Crystals of three elements: calculated formation energy and net spin moment per atom

The values in the table below are the formation energy and net spin moment per atom of 11 crystals of three elements, calculated with PBE+U using VASP. The mean atomic mass follows from the formula of each crystal and is not one of the calculated results.

\begin{tabular}{lrrrr}
\hline
crystal & structure & formation energy (eV/atom) & net moment per atom (μB) & mean atomic mass (u) \\
\hline
V2OF5 & P3\_2 & -3.057 & 0.4 & 27 \\
Ti3CoO7 & R-3 & -3.048 & 0.3 & 29 \\
K3Co2F7 & Fmmm & -2.732 & 0.0 & 31 \\
MnGaF5 & Cmcm & -2.937 & 0.0 & 31 \\
CaMn6O8 & Fm-3m & -1.985 & 1.7 & 33 \\
Mn4CdO8 & R-3m & -1.795 & 1.1 & 35 \\
Ni7SbO12 & Cm & -0.984 & 0.4 & 36 \\
EuAl10Au2 & Cmcm & -0.202 & 0.5 & 63 \\
MnBi2O4 & P4/ncc & -1.678 & 0.0 & 77 \\
Gd2Ga9Ru5 & I4/mmm & -0.475 & 0.0 & 90 \\
EuRuSi & Pnma & -0.406 & 2.4 & 94 \\
\hline
\end{tabular}

The mean atomic mass follows the formation energy fairly well, in the sense that crystals whose formation energy is higher mostly have a higher mean atomic mass too. Not every pair fits, though. EuAl10Au2 has a formation energy of −0.202 eV/atom and Gd2Ga9Ru5 one of −0.475 eV/atom, so EuAl10Au2 is the one with the higher formation energy, and still its mean atomic mass of 63 u is lower than the 90 u of Gd2Ga9Ru5. The mean formation energy is −2.909 eV/atom for the 3 crystals that contain fluorine and −1.322 eV/atom for all the others.